Crystals that contain yttrium and their computed minimum direct gaps

We calculated minimum direct gaps for 9 crystals that contain yttrium. The method was PBE0@PBE, and the program was GPAW 26.7.0. The geometries used here were relaxed with PBE first. The formula of each crystal fixes its mean atomic mass. The calculations play no part in it.

| crystal | mean atomic mass (u) | minimum direct gap (eV) |
|---|---|---|
| La2LuYO6 (Cm) | 63.8 | 6.7 |
| La5YO9 (P3m1) | 61.8 | 6.6 |
| YTaO4 (P-4m2) | 55.6 | 5.4 |
| Y4AsClO4 (C2/m) | 53.0 | 1.8 |
| Y2GaN3 (P3m1) | 48.3 | 2.4 |
| Y2O3 (Ia-3) | 45.2 | 6.5 |
| NaYS2 (R-3m) | 44.0 | 5.0 |
| LiYSO (P3m1) | 36.0 | 4.3 |
| NaYF4 (R-3m) | 31.3 | 9.6 |

NaYF4 has the largest minimum direct gap in the table, at 9.6 eV. Y4AsClO4 has the smallest, at 1.8 eV. No clear pattern links the mean atomic mass to the minimum direct gap in this set.